This table collects our r2SCAN results for the maximum shift of a host atom, defect formation energy and density of states near the Fermi level of 14 point defects in crystals that contain lead. We run all calculations in VASP 6.6.1.

```
crystal     crystal structure                                                       defect  max. shift of a host atom (Å)  defect formation energy (eV)  DOS within 0.4 eV of the Fermi level (states/eV per atom)
Rh3Pb2Se2                R-3m            Rh-on-Pb antisite (6-fold site), cell of 28 atoms                          0.348                          2.24                                                        0.5
Mg4PbAs2P2             P4/mmm                            Pb interstitial, cell of 37 atoms                          0.271                          2.45                                                        0.4
Na2Li4HgPb             P4/mmm                                 Hg vacancy, cell of 31 atoms                          0.108                          1.29                                                        0.4
Na2CdPb                 F-43m                          Pb-on-Cd antisite, cell of 32 atoms                          0.126                          0.43                                                        0.2
PdPb2                  I4/mcm                                 Pd vacancy, cell of 23 atoms                          0.041                         −0.01                                                        0.5
CaPdPb                  P-62m  Ca-on-Pd antisite (next to 6 Ca and 3 Pb), cell of 27 atoms                          0.487                          1.91                                                        0.4
Li3Pb                   Fm-3m                                 Pb vacancy, cell of 31 atoms                          0.213                          1.61                                                        0.3
NbPbO3       cubic perovskite                                 Pb vacancy, cell of 39 atoms                          0.057                         −1.94                                                        0.3
Ag5Pb2O6                P-31m                   Ag vacancy (6-fold site), cell of 25 atoms                          0.089                          0.54                                                        0.1
Ge2PbC3                  P3m1                            Cu interstitial, cell of 25 atoms                          0.375                          3.68                                                        0.2
YAuPb            half-Heusler                                 Au vacancy, cell of 23 atoms                          0.161                          1.59                                                        0.2
Zr5CdPb3             P6_3/mcm                                 Cd vacancy, cell of 35 atoms                          0.157                          0.69                                                        0.7
Y5Pb3                P6_3/mcm                             H interstitial, cell of 33 atoms                          0.028                         −0.65                                                        0.6
Si4GePb                  P3m1                   Si vacancy (site 2 of 4), cell of 23 atoms                          2.178                          0.18                                                        0.2
```

The maximum shift of a host atom ranges from 0.028 Å for the H interstitial in Y5Pb3 to 2.178 Å for the Si vacancy in Si4GePb. The defect formation energy tends to rise with the maximum shift of a host atom: where the maximum shift of a host atom is larger, the defect formation energy is mostly higher too. The Si vacancy in Si4GePb and the Pb vacancy in Li3Pb go against this tendency. The maximum shift of a host atom of the Si vacancy in Si4GePb is larger (2.178 Å against 0.213 Å), yet its defect formation energy is lower (0.18 eV against 1.61 eV).

The defects carry no charge, and the energies assume exchange of atoms with the pure elements.